**Density of states near the Fermi level and defect formation energy for a set of point defects in crystals that contain nickel**

Below are 8 point defects in crystals that contain nickel. Their density of states near the Fermi level and defect formation energy come from PBEsol calculations run in the unnamed code.

```
crystal   crystal structure                                                       defect  DOS within 0.4 eV of the Fermi level (states/eV per atom)  defect formation energy (eV)
NiPdSiGe             P2_1/m                          Ge-on-Pd antisite, cell of 32 atoms                                                       0.37                          2.45
NiSb2                  Pnnm                                 Sb vacancy, cell of 23 atoms                                                       0.47                          1.72
NiMoP                 P-62m                           P-on-Mo antisite, cell of 27 atoms                                                       0.57                          2.19
NiS                     R3m                           Ni-on-S antisite, cell of 30 atoms                                                       0.59                          1.34
ZrZn3Ni2             P6/mmm                          Ni-on-Zn antisite, cell of 36 atoms                                                       0.62                          0.18
Ni3Sn                  Pmmn                   Ni vacancy (site 2 of 2), cell of 31 atoms                                                       0.79                          0.50
NiCu                   R-3m                             B interstitial, cell of 33 atoms                                                       0.80                          0.43
NiPd                   C2/m  Pd-on-Ni antisite (next to 5 Ni and 7 Pd), cell of 24 atoms                                                       1.43                         -0.01
```

As a tendency, the crystals with the higher defect formation energies are those with the lower densities of states near the Fermi level, with some exceptions. This does not hold for the P-on-Mo antisite in NiMoP against the Sb vacancy in NiSb2. With 2.19 eV its defect formation energy is higher than the 1.72 eV of the Sb vacancy in NiSb2, but its density of states near the Fermi level is higher: 0.57 states/eV per atom compared with 0.47 states/eV per atom. Of the crystals in the table, the Ge-on-Pd antisite in NiPdSiGe has the highest defect formation energy, 2.45 eV, and the Pd-on-Ni antisite in NiPd the lowest, -0.01 eV. All defects here are neutral. Their energies refer to atoms exchanged with the pure elements.